## Results for tungsten vacancies: maximum shift of a host atom, outward shift of the neighbours and maximum gap near the Fermi level

We calculate the maximum shift of a host atom, outward shift of the neighbours and maximum gap near the Fermi level of 7 tungsten vacancies with PBEsol, using the unnamed code, and collect the results in the table below.

```
crystal   crystal structure                                     defect  max. shift of a host atom (Å)  mean outward shift of neighbours (Å)  max. gap near the Fermi level (eV)
K2WO4                  C2/m                W vacancy, cell of 27 atoms                           1.28                                 −0.62                               1.946
WSeS                      –         W vacancy, sheet, cell of 35 atoms                           0.09                                  0.01                               0.814
WMoS4                     –         W vacancy, sheet, cell of 35 atoms                           0.05                                  0.04                               0.802
Na2WO4               spinel                W vacancy, cell of 55 atoms                           0.50                                 −0.50                               2.201
WTe2                      –         W vacancy, sheet, cell of 35 atoms                           0.16                                 −0.14                               0.413
CsNbWO6                Imma                W vacancy, cell of 35 atoms                           0.58                                  0.43                               2.185
GaCuW2O8                 P2  W vacancy (4-fold site), cell of 23 atoms                           0.35                                  0.17                               1.708
```

The W vacancy in Na2WO4 has the largest maximum gap near the Fermi level in the table (2.201 eV), and the W vacancy in WTe2 has the smallest maximum gap near the Fermi level (0.413 eV). In most cases a larger maximum shift of a host atom comes with a larger maximum gap near the Fermi level. A case that does not fit is the comparison of the W vacancy in K2WO4 (maximum shift of a host atom 1.28 Å, maximum gap near the Fermi level 1.946 eV) with the W vacancy in Na2WO4 (maximum shift of a host atom 0.50 Å, maximum gap near the Fermi level 2.201 eV), where the larger maximum shift of a host atom is accompanied by a smaller maximum gap near the Fermi level. Grouping the 4 crystals that contain oxygen gives a mean maximum gap near the Fermi level of 2.010 eV. Outside this group the mean is 0.676 eV.